Values of mean nearest-neighbour distance and minimum direct gap in a set of films with (11-20) faces that contain tellurium

All entries in the table come from PW91 calculations in SIESTA and give the mean nearest-neighbour distance and minimum direct gap of 6 films with (11-20) faces that contain tellurium.

| crystal | crystal structure | film | mean nearest-neighbour distance (Å) | minimum direct gap (eV) |
|---|---|---|---|---|
| Mg2TeS(11-20) | – | 9 Å, S at the surface | 2.529 | 2.75 |
| ZnCdTe2(11-20) | R3m | 4.5 Å | 2.686 | 2.28 |
| CdHgTeSe(11-20) | R3m | 4.6 Å | 2.678 | 1.81 |
| Mg2Zn2TeSe3(11-20) | – | 8 Å, Te at the surface | 2.503 | 2.20 |
| Mg2TeSe(11-20) | – | 9 Å, Se at the surface | 2.622 | 2.71 |
| MgTe(11-20) | – | 9 Å, Te at the surface | 2.778 | 2.75 |

The table shows no clear relation between minimum direct gap and mean nearest-neighbour distance. A mean minimum direct gap of 2.24 eV holds for the 3 crystals that contain selenium, compared with 2.59 eV for the remaining ones.